**The density of states near the Fermi level, volume per atom and maximum zone-centre phonon frequency without LO shift of crystals of two elements**

Below are 6 crystals of two elements with their density of states near the Fermi level, volume per atom and maximum zone-centre phonon frequency without LO shift. Every value comes from an SCAN calculation in VASP 6.6.1.

| crystal | structure | DOS within 0.2 eV of the Fermi level (states/eV per atom) | volume per atom (Å³) | max. phonon at Γ, no LO shift (cm⁻¹) |
|---|---|---|---|---|
| ZrN | rock salt | 0.32 | 12.047 | 486.8 |
| CrC | rock salt | 1.03 | 8.286 | 466.2 |
| AlRu | CsCl type | 0.72 | 13.016 | 338.0 |
| TaAl | P4/mmm | 0.34 | 16.302 | 288.7 |
| GeSn | zinc blende | 0.03 | 28.805 | 230.8 |
| Mg2Sn | antifluorite | 0.05 | 25.736 | 221.2 |

As a rule, though not without exceptions, a larger volume per atom goes with a lower density of states near the Fermi level in this table. Compare AlRu with ZrN: a larger volume per atom for AlRu (13.016 Å³ against 12.047 Å³) comes with a higher density of states near the Fermi level (0.72 states/eV per atom against 0.32 states/eV per atom). CrC has the highest density of states near the Fermi level in the table, 1.03 states/eV per atom, and GeSn has the lowest, at 0.03 states/eV per atom.